## Minimum direct gap, ionisation energy and electron affinity of films with (110) faces

This table collects minimum direct gap, ionisation energy and electron affinity for 12 films with (110) faces, each calculated with HSE06 in VASP. The crystal structures were relaxed beforehand with PBE.

<table>
<tr><th>crystal</th><th>crystal structure</th><th>film</th><th>minimum direct gap (eV)</th><th>ionisation energy (eV)</th><th>electron affinity (eV)</th></tr>
<tr><td>Sr3Ca6BiSb2P3(110)</td><td>–</td><td>9 Å, Sb at the surface</td><td>1.3</td><td>3.814</td><td>2.99</td></tr>
<tr><td>SiGe(110)</td><td>zinc blende</td><td>15.8 Å, H-capped</td><td>1.5</td><td>4.825</td><td>3.29</td></tr>
<tr><td>Ba2Te3(110)</td><td>I4_1md</td><td>9.4 Å</td><td>1.6</td><td>4.830</td><td>3.24</td></tr>
<tr><td>HfSiO4(110)</td><td>F-43m</td><td>8.8 Å</td><td>1.8</td><td>6.739</td><td>4.96</td></tr>
<tr><td>PbS(110)</td><td>rock salt</td><td>8.5 Å</td><td>2.1</td><td>5.140</td><td>3.05</td></tr>
<tr><td>ZnSe2(110)</td><td>Pa-3</td><td>4.5 Å</td><td>2.2</td><td>5.960</td><td>3.94</td></tr>
<tr><td>Zn3TeSe2(110)</td><td>–</td><td>12 Å, Te at the surface</td><td>2.3</td><td>5.670</td><td>3.40</td></tr>
<tr><td>GaP(110)</td><td>zinc blende</td><td>11.7 Å</td><td>2.5</td><td>5.774</td><td>3.89</td></tr>
<tr><td>AgGaS2(110)</td><td>–</td><td>8 Å, S at the surface</td><td>2.8</td><td>6.691</td><td>3.93</td></tr>
<tr><td>Ge2N2O(110)</td><td>Imm2</td><td>5.9 Å</td><td>3.0</td><td>7.308</td><td>4.67</td></tr>
<tr><td>BaS(110)</td><td>rock salt</td><td>9.1 Å</td><td>3.1</td><td>4.516</td><td>1.43</td></tr>
<tr><td>K6BrCl5(110)</td><td>P2/m</td><td>7.9 Å</td><td>4.5</td><td>6.261</td><td>1.74</td></tr>
</table>

As a rule, the entries with a larger electron affinity are also those with a higher ionisation energy. Compare SiGe(110) with K6BrCl5(110). SiGe(110) has the larger electron affinity, 3.29 eV against 1.74 eV, and still its ionisation energy of 4.825 eV is lower than the 6.261 eV of K6BrCl5(110).